The mean nearest-neighbour distance, Fermi velocity and density given below for 10 elemental crystals were obtained from AM05 calculations performed with SIESTA.

| crystal | structure | mean nearest-neighbour distance (Å) | mean Fermi velocity (×10⁵ m/s) | density (g/cm³) |
|---|---|---|---|---|
| Sb | Pm-3m | 3.071 | 16.50 | 6.98 |
| In | bcc | 3.246 | 15.17 | 7.24 |
| Ag | fcc | 2.877 | 14.54 | 10.64 |
| Mg | fcc | 3.175 | 11.53 | 1.78 |
| Li | bcc | 2.969 | 8.41 | 0.57 |
| Ta | bcc | 2.841 | 6.21 | 17.02 |
| Nb | bcc | 2.836 | 5.80 | 8.78 |
| Co | fcc | 2.449 | 3.70 | 9.43 |
| Pd | P6_3/mmc | 2.727 | 2.34 | 12.24 |
| Pd | R-3m | 2.728 | 2.26 | 12.22 |

There is a broad tendency for the mean nearest-neighbour distance to increase with the Fermi velocity: entries with a higher Fermi velocity mostly show a larger mean nearest-neighbour distance. Co and Pd (R-3m) provide a counterexample. The Fermi velocity of Co is higher (3.70 ×10⁵ m/s against 2.26 ×10⁵ m/s), but the mean nearest-neighbour distance of Co is smaller (2.449 Å against 2.728 Å).